# Elastic constant C44, elastic constant C13, band gap and density of crystals of space group P-3m1, calculated values

For 11 crystals of space group P-3m1, the elastic constant C44, elastic constant C13, band gap and density listed here were obtained from calculations with r2SCAN, carried out in VASP 6.6.1.

```
crystal	C44 (GPa)	C13 (GPa)	band gap (eV)	density (g/cm³)
SrMg2P2	49.35	28.36	1.796	2.84
Sc2AlN3	149.71	93.32	0.767	4.23
MgCdS2	18.48	44.76	1.883	4.36
KTlBr2	11.75	13.94	3.714	4.56
SrCd2P2	33.73	32.29	1.219	5.18
Sn3SeS2	48.36	42.97	0.000	5.44
CaCd2Sb2	16.00	23.87	0.505	5.82
AlIn2N3	115.72	95.91	1.651	7.39
Hf2SN2	102.35	103.02	1.190	9.81
Hf2SeN2	100.26	95.36	0.925	10.37
Hf2TeN2	84.11	85.13	0.000	10.48
```

The elastic constant C13 ranges from 13.94 GPa for KTlBr2 to 103.02 GPa for Hf2SN2. In general, a higher elastic constant C44 is accompanied by a higher elastic constant C13, though the relation is not strict. The tendency does not hold for SrMg2P2 and MgCdS2. With an elastic constant C44 of 49.35 GPa, SrMg2P2 lies above MgCdS2 at 18.48 GPa, yet the elastic constant C13 of SrMg2P2 is lower, with 28.36 GPa against 44.76 GPa. A further exception is found in Sc2AlN3 and Hf2SN2: Sc2AlN3 has the higher elastic constant C44 (149.71 GPa against 102.35 GPa), yet its elastic constant C13 (93.32 GPa) is lower than that of Hf2SN2 (103.02 GPa). Of the crystals listed, 5 contain nitrogen. Their mean elastic constant C13 is 94.55 GPa, compared with 31.03 GPa for the others. The series Hf2SN2 103.02 GPa, Hf2SeN2 95.36 GPa, Hf2TeN2 85.13 GPa differs in one element only, taken successively down a group, and the elastic constant C13 diminishes with each step.